### Computed electron affinity and minimum direct gap of selected films that contain gallium

Each row of the table is one of 12 films that contain gallium. The columns give the electron affinity and minimum direct gap. All entries were obtained with HSE06@PBE in GPAW. The geometries come from a prior relaxation with PBEsol.

```
crystal           crystal structure                     film  electron affinity (eV)  minimum direct gap (eV)
Al2GaInN4(010)                   Cm                    4.8 Å                    3.94                     2.18
AlGaAsP(010)                 Pmc2_1                    6.8 Å                    3.67                     2.03
GaSb(11-20)                wurtzite                   12.9 Å                    3.71                     1.43
GaAs(110)                         –  10 Å, As at the surface                    3.94                     1.77
Al3Ga2As3P2(010)                 Cm                    4.0 Å                    3.43                     2.78
AgGaS2(110)                   I-42d                   12.0 Å                    4.02                     2.75
GaAlP2(110)                  Pmc2_1                   10.0 Å                    3.61                     2.36
AlGa2As3(010)                  Imm2                   18.1 Å                    3.98                     1.88
AlGa4As4P(010)                   Cm                    6.0 Å                    4.68                     1.35
GaAl3N4(11-20)                 P3m1                    6.3 Å                    2.95                     3.78
BaGa2As2(010)                P2_1/c                    9.9 Å                    2.52                     1.19
Ga4SbAsP2(010)                   Cm                   10.0 Å                    4.01                     1.60
```

The minimum direct gaps and the electron affinities of these crystals appear unrelated. Sorted by electron affinity, the table starts with BaGa2As2(010) at 2.52 eV. It ends with AlGa4As4P(010) at 4.68 eV.